**The minimum direct gap, ionisation energy and electron affinity of films with (010) faces that contain phosphorus**

Below are calculated values for 6 films with (010) faces that contain phosphorus. The table gives the minimum direct gap, ionisation energy and electron affinity, computed with PBE0@PBE in GPAW 26.7.0. All structures come from an earlier relaxation with r2SCAN.

| crystal | crystal structure | film | minimum direct gap (eV) | ionisation energy (eV) | electron affinity (eV) |
|---|---|---|---|---|---|
| Al3As2P(010) | Imm2 | 6.0 Å | 1.87 | 6.4 | 4.524 |
| Al4As3P(010) | Cm | 6.0 Å | 2.55 | 6.3 | 3.857 |
| AlGaIn2P4(010) | Cm | 10.1 Å | 2.80 | 6.1 | 3.704 |
| AlIn2AsP2(010) | Cm | 10.3 Å | 2.68 | 6.0 | 3.639 |
| HgP4(010) | P2_1/c | 15.6 Å | 1.75 | 5.6 | 3.862 |
| Sr3P4(010) | Fdd2 | 4.3 Å | 2.72 | 3.9 | 1.228 |

The highest ionisation energy belongs to Al3As2P(010), at 6.4 eV. The lowest belongs to Sr3P4(010), at 3.9 eV. As a tendency, the ionisation energy is higher in crystals whose electron affinity is larger. An exception to the trend: HgP4(010) has a larger electron affinity than AlGaIn2P4(010) (3.862 eV against 3.704 eV), but a lower ionisation energy (5.6 eV against 6.1 eV). The mean ionisation energy is 6.2 eV for the 3 crystals that contain arsenic, and 5.2 eV for the others.